This table collects calculated density, Debye temperature and shear modulus for 11 crystals of four elements. All values come from PET-OMat-S calculations carried out in UPET.

```json
[
  {"crystal": "RbKBaSr5", "structure": "Amm2", "density (g/cm³)": 2.38, "elastic Debye temperature (K)": 106.8, "shear modulus (GPa)": 3.82},
  {"crystal": "MgBeCd2S4", "structure": "P3m1", "density (g/cm³)": 3.58, "elastic Debye temperature (K)": 247.3, "shear modulus (GPa)": 15.41},
  {"crystal": "Mg2Zn4Te3S3", "structure": "P3m1", "density (g/cm³)": 4.22, "elastic Debye temperature (K)": 244.4, "shear modulus (GPa)": 19.83},
  {"crystal": "Mg2Cd2Te3Se", "structure": "C2", "density (g/cm³)": 4.56, "elastic Debye temperature (K)": 175.3, "shear modulus (GPa)": 13.01},
  {"crystal": "Mg2GeSnN4", "structure": "Pc", "density (g/cm³)": 4.65, "elastic Debye temperature (K)": 553.6, "shear modulus (GPa)": 72.72},
  {"crystal": "Mg3Hg2Se3S2", "structure": "R3m", "density (g/cm³)": 4.78, "elastic Debye temperature (K)": 203.9, "shear modulus (GPa)": 15.96},
  {"crystal": "AlTlAsP", "structure": "Cc", "density (g/cm³)": 5.46, "elastic Debye temperature (K)": 267.0, "shear modulus (GPa)": 30.83},
  {"crystal": "YAg2B2C", "structure": "I4/mmm", "density (g/cm³)": 6.77, "elastic Debye temperature (K)": 278.1, "shear modulus (GPa)": 26.55},
  {"crystal": "Al5AgWMo", "structure": "P4/mmm", "density (g/cm³)": 6.95, "elastic Debye temperature (K)": 467.1, "shear modulus (GPa)": 86.71},
  {"crystal": "Al4Ir2Ru2Mo", "structure": "P3m1", "density (g/cm³)": 8.53, "elastic Debye temperature (K)": 238.0, "shear modulus (GPa)": 28.11},
  {"crystal": "TaAlRhRu", "structure": "P4mm", "density (g/cm³)": 11.52, "elastic Debye temperature (K)": 339.3, "shear modulus (GPa)": 71.56}
]
```

At one end of the range stands TaAlRhRu, with a density of 11.52 g/cm³. At the other stands RbKBaSr5, with 2.38 g/cm³. On the whole, the density is higher where the shear modulus is higher. One exception is Mg2GeSnN4: its shear modulus of 72.72 GPa is higher than the 26.55 GPa of YAg2B2C, but its density, 4.65 g/cm³, is lower than that of YAg2B2C, 6.77 g/cm³. A further exception is found in Al5AgWMo and TaAlRhRu. Although the shear modulus of Al5AgWMo is higher, at 86.71 GPa compared with 71.56 GPa, its density (6.95 g/cm³) is lower than that of TaAlRhRu (11.52 g/cm³).

These calculations say nothing about whether each crystal can be prepared, and some of them exist only on paper.